Listed below are the mean nearest-neighbour distance, minimum direct gap and electronic permittivity of 7 crystals of four elements. All values were obtained from LDA calculations in VASP.

| crystal | structure | mean nearest-neighbour distance (Å) | minimum direct gap (eV) | electronic relative permittivity |
|---|---|---|---|---|
| YAlGa2N4 | P2/m | 2.073 | 1.4 | 8.221 |
| BaAgTeF | P4/nmm | 2.715 | 1.6 | 6.824 |
| Ba2ZrTiO6 | P4mm | 2.158 | 2.0 | 5.710 |
| SrHf2PbO6 | Fm-3m | 2.204 | 3.2 | 5.575 |
| SiGeSnN4 | P2_1/m | 1.798 | 1.9 | 5.098 |
| Mg6ZnCdO8 | Cmmm | 2.065 | 2.0 | 3.717 |
| Cs4WTeO6 | P3 | 2.208 | 2.2 | 3.357 |

The minimum direct gap ranges from 1.4 eV for YAlGa2N4 to 3.2 eV for SrHf2PbO6. The electronic permittivity tends to decrease as the minimum direct gap increases: crystals whose minimum direct gap is larger mostly have a lower electronic permittivity. Compared with Mg6ZnCdO8, SrHf2PbO6 has a larger minimum direct gap (3.2 eV against 2.0 eV) and nevertheless a higher electronic permittivity (5.575 against 3.717). For the 4 crystals that contain oxygen, the mean minimum direct gap is 2.4 eV. For the remaining crystals it is 1.6 eV.